Computed formation energy, volume per atom, band gap and density for crystals that contain silver

For 10 crystals that contain silver, the formation energy, volume per atom, band gap and density were calculated with r2SCAN, using VASP, and are collected in the table.

| crystal | structure | formation energy (eV/atom) | volume per atom (Å³) | band gap (eV) | density (g/cm³) |
|---|---|---|---|---|---|
| CsAg2IBrCl | Amm2 | -1.05 | 36.32 | 2.657 | 4.5 |
| KAgI2 | P-3m1 | -1.06 | 35.51 | 2.839 | 4.7 |
| CdAg2SiTe4 | I-42m | -0.22 | 31.53 | 0.625 | 5.7 |
| LaAgSeO | P3m1 | -1.87 | 23.56 | 0.285 | 6.0 |
| ZnAg2SnS4 | Pmn2_1 | -0.49 | 22.92 | 0.820 | 4.8 |
| Zn2GaAgS4 | Aem2 | -0.78 | 20.53 | 1.216 | 4.4 |
| Sc2GaAg | P4/mmm | -0.50 | 19.46 | 0.000 | 5.7 |
| CuAgPt2 | P4/mmm | -0.01 | 14.95 | 0.000 | 15.6 |
| Al3Cu4Ag3 | P3m1 | 0.00 | 14.41 | 0.000 | 7.6 |
| MgAgF3 | cubic perovskite | -2.79 | 11.88 | 2.611 | 5.3 |

Crystals with a higher density mostly have a smaller band gap. Not all crystals follow this pattern. For KAgI2, the density is 4.7 g/cm³ and thus higher than the 4.4 g/cm³ of Zn2GaAgS4, while the band gap of KAgI2 (2.839 eV) is larger than that of Zn2GaAgS4 (1.216 eV).